**Young's modulus, elastic constant C44 and lattice parameter a of crystals of space group P-62m that contain phosphorus: calculated values**

Calculations with PET-OMat-S in UPET provided the Young's modulus, elastic constant C44 and lattice parameter a of the 15 crystals of space group P-62m that contain phosphorus collected in the following table.

| crystal | Young's modulus (GPa) | C44 (GPa) | a (Å) |
|---|---|---|---|
| CuPdP | 42.97 | 6.4 | 6.1543 |
| MgAgP | 52.39 | 12.1 | 6.8282 |
| Ba2NaLiP2 | 32.62 | 25.6 | 7.8891 |
| LiMgP | 104.17 | 34.4 | 6.5346 |
| MgCuP | 123.96 | 37.9 | 6.3574 |
| ScAuP | 62.51 | 39.8 | 6.8240 |
| CrGaP | 122.01 | 39.9 | 6.4506 |
| CaLiP | 91.43 | 46.0 | 6.9884 |
| Mn3Ni3AsP2 | 148.61 | 64.5 | 5.9307 |
| TaP | 107.17 | 71.9 | 6.1951 |
| Mn3Co3AsP2 | 199.00 | 77.8 | 5.8954 |
| Ga2Ni6P | 153.69 | 94.3 | 6.2404 |
| FeCoP | 268.35 | 107.0 | 5.7156 |
| CrFeCo2P2 | 270.65 | 113.2 | 5.7279 |
| MnFeP | 253.52 | 113.4 | 5.9161 |

The largest lattice parameter a in the table belongs to Ba2NaLiP2, with 7.8891 Å. The smallest lattice parameter a is that of FeCoP, with 5.7156 Å. Crystals with a larger lattice parameter a generally have a lower Young's modulus, although the relation is not strict.

LiMgP and CuPdP do not follow the tendency. The lattice parameter a is 6.5346 Å for LiMgP and 6.1543 Å for CuPdP, so larger for LiMgP, while the Young's modulus of LiMgP (104.17 GPa) is higher than that of CuPdP (42.97 GPa). Another exception concerns MgCuP, whose lattice parameter a of 6.3574 Å is larger than the 6.1951 Å of TaP, while its Young's modulus of 123.96 GPa is nonetheless higher than the 107.17 GPa of TaP. The 3 crystals that contain lithium have a mean lattice parameter a of 7.1374 Å, while the remaining crystals have a mean of 6.1863 Å. Although the lattice parameter a of Mn3Ni3AsP2 (5.9307 Å) is close to that of MnFeP (5.9161 Å), the two crystals differ markedly in Young's modulus: 148.61 GPa against 253.52 GPa.